The table below lists the density of states near the Fermi level, surface energy and work function of 8 films with (110) faces. All values were calculated with PBE in VASP 6.6.1.

```
crystal         crystal structure    film  DOS within 0.2 eV of the Fermi level (states/eV per atom)  surface energy (J/m²)  work function (eV)
In(110)                       bcc  16.2 Å                                                      0.536                    0.3                3.89
Ca(110)                       fcc   7.8 Å                                                      1.362                    0.5                2.76
LiGe(110)                  I4_1/a   3.5 Å                                                      0.311                    0.5                3.50
Cd2Ni3Sn2(110)               C2/m  11.6 Å                                                      0.655                    1.0                4.32
TaNbGa6(110)                 Cmme   4.6 Å                                                      0.636                    1.1                4.23
MoSiGe(110)                  I4mm   4.6 Å                                                      0.741                    1.8                4.24
MnFeNi2(110)                 P4mm   5.2 Å                                                      1.118                    2.1                4.46
Mo(110)                       bcc  11.2 Å                                                      0.836                    2.8                4.48
```

I found that a larger work function usually went together with a higher surface energy. The trend was broken by In(110) and Ca(110): although the work function of In(110) (3.89 eV) was larger than that of Ca(110) (2.76 eV), its surface energy (0.3 J/m²) was lower than that of Ca(110) (0.5 J/m²).